## Calculated ionisation energy, electron affinity and minimum direct gap for films with (100) faces

Here we have 16 films with (100) faces, and for each one the ionisation energy, electron affinity and minimum direct gap were calculated with HSE06, using the unnamed plane-wave code. The crystal structures were relaxed beforehand with PBE, and these calculations start from those structures.

```
crystal          crystal structure    film  ionisation energy (eV)  electron affinity (eV)  minimum direct gap (eV)
SnO2(100)                 P4_2/nmc  10.8 Å                     7.7                   6.030                     1.79
Mg2SnO4(100)                  Pbam  10.4 Å                     7.7                   4.382                     3.41
PbSbClO2(100)                 Cmcm   8.5 Å                     6.4                   4.235                     2.13
NbAlO4(100)                   C2/m  17.5 Å                     8.7                   4.003                     4.85
GaIn4As5(100)                 Imm2   8.6 Å                     5.3                   3.902                     1.42
ZnCd4Te5(100)                 Imm2   9.2 Å                     5.8                   3.611                     2.21
Pb6Te2SeS3(100)               C2/m  13.2 Å                     5.0                   3.546                     1.46
SrTiO3(100)                 I4/mcm   8.3 Å                     7.1                   3.182                     3.90
YSc4N5(100)                   C2/m  18.8 Å                     4.3                   3.150                     1.16
ZrO2(100)                   Pca2_1  13.3 Å                     8.3                   3.131                     5.13
Sr2HfSnO6(100)                I4/m  11.5 Å                     7.0                   2.858                     4.18
SrZrTiPbO6(100)                I-4  11.4 Å                     6.6                   2.741                     3.89
Sr2ZrTiO6(100)                I4/m  11.4 Å                     7.0                   2.522                     4.53
Sc3GaN4(100)                I4/mmm   4.5 Å                     4.3                   1.861                     2.47
SrCaSi(100)                   Pnma   8.1 Å                     2.4                   1.827                     0.57
Al2O3(100)                    Pbcn   7.1 Å                     7.2                   1.621                     5.60
```

Looking across the table, a larger minimum direct gap tends to come with a higher ionisation energy. The tendency does not hold for every pair. SrZrTiPbO6(100) has the larger minimum direct gap (3.89 eV against 1.79 eV for SnO2(100)), yet its ionisation energy of 6.6 eV is lower than that of SnO2(100), at 7.7 eV. Comparing Sr2ZrTiO6(100) with Mg2SnO4(100) gives another case that breaks the pattern, since Sr2ZrTiO6(100) has the larger minimum direct gap, 4.53 eV compared with 3.41 eV, and yet its ionisation energy of 7.0 eV is lower than the 7.7 eV of Mg2SnO4(100). The mean ionisation energy is 7.4 eV for the 10 crystals that contain oxygen and 4.5 eV for all the rest.